Let's look at 7 films that contain oxygen. We use VASP 6.6.1 with r2SCAN to calculate their minimum direct gap, ionisation energy and electron affinity, and the table sums them up. Before these calculations, we relax the crystal structures with a different method, PBE.

| crystal | crystal structure | film | minimum direct gap (eV) | ionisation energy (eV) | electron affinity (eV) |
|---|---|---|---|---|---|
| Li2CO3(001) | C2/c | 8.7 Å | 5.9 | 6.4 | 0.6 |
| Y2O3(0001) | R-3c | 5.1 Å | 3.0 | 3.5 | 0.9 |
| NaSbO3(10-11) | R-3 | 9.0 Å | 2.3 | 6.6 | 4.3 |
| SnO2(110) | I-42d | 8.3 Å | 2.0 | 8.4 | 6.5 |
| MgZnO2(11-20) | R3m | 8.2 Å | 2.5 | 5.8 | 3.4 |
| Ba2TiO4(001) | I4/mmm | 20.2 Å | 2.3 | 3.3 | 1.1 |
| SiO2(100) | C222_1 | 13.1 Å | 2.1 | 6.8 | 4.7 |

If we scan the electron affinity column, SnO2(110) comes out on top and Li2CO3(001) ends up at the bottom. If we compare any two crystals, the one with the larger minimum direct gap most often has the smaller electron affinity. Compare MgZnO2(11-20) with Ba2TiO4(001). With 2.5 eV against 2.3 eV, MgZnO2(11-20) has the larger minimum direct gap, yet its electron affinity of 3.4 eV comes out larger than the 1.1 eV we find for Ba2TiO4(001).